For 8 crystals with the Heusler structure, the density of states near the Fermi level, Fermi velocity and net spin moment per atom were computed with WC, using SIESTA 5.4.2. The results are given in the table. We took the structures as relaxed with PBEsol and did not relax them again.

| crystal | DOS within 0.2 eV of the Fermi level (states/eV per atom) | mean Fermi velocity (×10⁵ m/s) | net moment per atom (μB) |
|---|---|---|---|
| Co2ReSi | 1.705 | 1.6 | 0.7 |
| CrAlCo2 | 0.956 | 1.3 | 0.8 |
| MnCo2Si | 0.301 | 5.1 | 1.2 |
| MnCu2Sb | 0.446 | 4.5 | 1.0 |
| MnNi2Sn | 0.628 | 4.6 | 1.0 |
| MnInNi2 | 0.662 | 4.7 | 1.1 |
| FeRu2Sn | 0.613 | 3.5 | 1.0 |
| VAlCo2 | 0.520 | 2.4 | 0.5 |

Crystals with a larger net spin moment per atom mostly have a higher Fermi velocity as well, though this is a tendency and not a strict rule. CrAlCo2 and VAlCo2 go against this trend. CrAlCo2 has the larger net spin moment per atom of the two (0.8 μB against 0.5 μB), yet its Fermi velocity (1.3 ×10⁵ m/s) is lower than that of VAlCo2 (2.4 ×10⁵ m/s).